## Lead-doped crystals: maximum atomic spin moment and gap between filled and empty levels

The table lists the maximum atomic spin moment and gap between filled and empty levels of 20 lead-doped crystals, all calculated with r2SCAN in VASP.

| crystal | crystal structure | defect | max. spin moment of an atom (μB) | gap between filled and empty levels (eV) |
|---|---|---|---|---|
| KNa2BN2 | I4/mmm | Pb-doped, cell of 30 atoms | 0.23 | 0.559 |
| Al2O3 | R3m | Pb-doped, cell of 35 atoms | 0.28 | 0.210 |
| LiNbO3 | R3c | Pb-doped, cell of 40 atoms | 0.16 | 0.000 |
| Sc4C3 | I-43d | Pb-doped, cell of 28 atoms | 0.10 | 0.124 |
| MnBi2Se4 | C2/m | Pb-doped, cell of 28 atoms | 4.38 | 0.000 |
| AlBiO3 | R3c | Pb-doped, cell of 40 atoms | 0.25 | 0.559 |
| Sc3GaO6 | R-3 | Pb-doped, cell of 40 atoms | 0.28 | 0.417 |
| LaAlO3 | R-3c | Pb-doped, cell of 40 atoms | 0.20 | 0.145 |
| SrCaSb | I4/mmm | Pb-doped, cell of 30 atoms | 0.01 | 0.000 |
| YGaO3 | P6_3cm | Pb-doped, cell of 30 atoms | 0.21 | 0.189 |
| Na2MgC2O6 | R-3 | Pb-doped, cell of 44 atoms | 0.20 | 1.059 |
| YAlO3 | Pnma | Pb-doped, cell of 40 atoms | 0.30 | 0.533 |
| KI | rock salt | Pb-doped, cell of 32 atoms | 0.33 | 0.000 |
| GaAlN2 | P3m1 | Pb-doped, cell of 36 atoms | 0.20 | 0.078 |
| LiTaO3 | R3c | Pb-doped, cell of 40 atoms | 0.13 | 0.000 |
| AlBN2 | P-4m2 | Pb-doped, cell of 32 atoms | 0.16 | 0.576 |
| Al2SiO5 | P-1 | Pb-doped, cell of 32 atoms | 0.30 | 0.000 |
| Ga2InP3 | I-4m2 | Pb-doped, cell of 30 atoms | 0.10 | 0.139 |
| Al8SbAs7 | C2 | Pb-doped, cell of 32 atoms | 0.11 | 0.060 |
| GaCuO2 | Pna2_1 | Pb-doped, cell of 32 atoms | 0.36 | 0.060 |

Knowing the gap between filled and empty levels here tells you little about the maximum atomic spin moment. Looking at maximum atomic spin moment, the range runs from 0.01 μB for Pb-doped SrCaSb up to 4.38 μB for Pb-doped MnBi2Se4.